For 7 crystals that contain oxygen, the band gap, density and volume per atom were calculated with r2SCAN+D3(BJ) using the unnamed code, and the table gives the results. The mean atomic mass comes from the chemical formula, not from the calculations.

\begin{tabular}{lrrrrr}
\hline
crystal & structure & band gap (eV) & density (g/cm³) & volume per atom (Å³) & mean atomic mass (u) \\
\hline
LiTaO3 & R3c & 4.400 & 7.5 & 10.4 & 47.2 \\
AlGa2Ag3O6 & C2/m & 1.425 & 7.0 & 11.5 & 48.8 \\
LaGaO3 & R-3c & 4.552 & 7.3 & 11.7 & 51.3 \\
SrBiAsO6 & P312 & 2.246 & 6.1 & 14.1 & 51.9 \\
AlBiO3 & R3c & 3.428 & 8.6 & 11.0 & 56.8 \\
Zn3Sn5O8 & P4mm & 0.000 & 5.7 & 16.6 & 57.4 \\
Cd3Sn5O8 & P4mm & 0.000 & 6.3 & 17.4 & 66.2 \\
\hline
\end{tabular}

The largest volume per atom in the table belongs to Cd3Sn5O8, at 17.4 Å³, and the smallest to LiTaO3, at 10.4 Å³. Where the volume per atom is larger, the density is usually lower.

Compare LaGaO3 with AlGa2Ag3O6: the volume per atom is 11.7 Å³ against 11.5 Å³, while the density is 7.3 g/cm³ against 7.0 g/cm³, so LaGaO3 has the higher density despite the larger volume per atom. The higher density of LaGaO3 comes from heavier atoms. Its mean atomic mass is 51.3 u, compared with 48.8 u for AlGa2Ag3O6. This more than compensates for its larger volume per atom, because density is mass over volume per atom.